## Crystals of space group P4/mmm: calculated densities of states near the Fermi level

For 13 crystals of space group P4/mmm, the densities of states near the Fermi level were calculated with PBE, using GPAW 26.7.0. The results are given in the following table. The calculations used structures that had previously been relaxed with PBEsol. Unlike the other columns, the mean atomic mass was derived from the formula of each crystal rather than calculated.

```
crystal    DOS within 0.2 eV of the Fermi level (states/eV per atom)  mean atomic mass (u)
Sr2HfNbO6                                                       0.23                 54.26
KCu4S3                                                          0.43                 48.68
TiNiSi2                                                         0.47                 40.68
ZnAl3Ni4                                                        0.47                 47.64
TiWN2                                                           0.51                 64.93
Ni3PtGe4                                                        0.52                 82.71
TaNbRh6                                                         0.55                111.41
IrRu                                                            0.89                146.64
TaCo6W                                                          0.90                 89.80
AlCuPt6                                                         0.90                157.63
LiCo4Bi2P                                                       1.09                 86.45
TiTaCo2                                                         1.16                 86.67
AlCo2Ir                                                         1.19                 84.27
```

A tendency was apparent for the density of states near the Fermi level to be higher in crystals whose mean atomic mass was higher. An exception to this tendency was IrRu: its mean atomic mass was higher than that of AlCo2Ir (146.64 u against 84.27 u), yet its density of states near the Fermi level was lower (0.89 states/eV per atom against 1.19 states/eV per atom). For Ni3PtGe4 and AlCo2Ir, the mean atomic mass nearly coincided (82.71 u against 84.27 u), but the density of states near the Fermi level did not (0.52 states/eV per atom against 1.19 states/eV per atom).